I have now computed minimum direct gap, surface energy, ionisation energy and mean nearest-neighbour distance for 10 films that contain oxygen with PBEsol, running GPAW, and the results are collected in the following table.

```
crystal        crystal structure    film  minimum direct gap (eV)  surface energy (J/m²)  ionisation energy (eV)  mean nearest-neighbour distance (Å)
BaZnSO(100)                 Cmcm   9.8 Å                     2.01                    0.8                    4.56                               2.2138
NaNO2(010)                  Imm2   5.4 Å                     2.59                    0.3                    6.29                               1.5197
Cs2O(11-20)                 R-3m   4.1 Å                     0.92                    0.1                    2.15                               2.6143
SnO2(100)                   I4/m  16.0 Å                     1.23                    0.9                    7.18                               2.0425
HfO2(010)                 P2_1/c  10.3 Å                     1.88                    2.7                    3.66                               2.0312
HfTiO4(100)               Pmn2_1   3.9 Å                     4.32                    0.5                    7.62                               1.8381
TaAlO4(100)                 C2/m   5.8 Å                     4.42                    0.7                    7.69                               1.8466
Y2TeO6(10-11)                R-3   9.8 Å                     2.94                    0.8                    6.01                               1.9668
ZnCdO2(11-20)                R3m   5.0 Å                     1.06                    0.8                    5.70                               1.9397
LuVO4(001)                I4_1/a   8.2 Å                     2.53                    0.8                    7.41                               1.8055
```

Broadly, a crystal with a larger minimum direct gap also has a higher ionisation energy in these results. The trend does not hold for BaZnSO(100) and SnO2(100). Although the minimum direct gap of BaZnSO(100) is larger (2.01 eV compared with 1.23 eV), its ionisation energy of 4.56 eV is lower than the 7.18 eV of SnO2(100). TaAlO4(100) comes out with the highest ionisation energy in the table, 7.69 eV, while the lowest ionisation energy, 2.15 eV, belongs to Cs2O(11-20).